For 12 crystals that contain lithium, the table gives density, volume per atom and formation energy. Everything in it was computed with MACE-MPA-0+D3(BJ) in MACE 0.3.16. The mean atomic mass is taken from the formula, not from any of the calculations.

```
crystal,mean atomic mass (u),density (g/cm³),volume per atom (Å³),formation energy (eV/atom)
NaLiS2 (P-6m2),23.51,2.120,18.4,-0.977
KNaLi2Te2 (Pccm),55.19,3.568,25.7,-1.066
KLiTe (P4/nmm),57.88,3.446,27.9,-1.119
Li2HgSiTe4 (I-42m),94.12,5.297,29.5,-0.396
NaLi2C3N3O3 (Cm),13.58,1.806,12.5,-1.125
LiIn2CuSe4 (I-4),77.00,5.162,24.8,-0.649
KLiNb2O6 (R3),32.78,4.298,12.7,-2.608
NaLiS2 (P3m1),23.51,2.115,18.5,-0.993
Li3AuH4O4 (Cm),23.82,4.402,9.0,-1.405
Li2PdO2 (Immm),30.46,4.862,10.4,-1.508
SrLi2Nb2O7 (I4/mmm),33.28,4.593,12.0,-2.812
BaLiTiNbO6 (F-43m),38.10,4.983,12.7,-2.898
```

The formation energy ranges from −2.898 eV/atom for BaLiTiNbO6 up to −0.396 eV/atom for Li2HgSiTe4. There is a general tendency for the formation energy to be higher where the volume per atom is larger, with some exceptions.

BaLiTiNbO6 doesn't fit that tendency. Its volume per atom is larger than that of Li3AuH4O4 (12.7 Å³ against 9.0 Å³), yet its formation energy is lower (−2.898 eV/atom against −1.405 eV/atom). Taking the 3 crystals that contain niobium as one group, their mean formation energy is −2.773 eV/atom, while the other crystals average −1.026 eV/atom.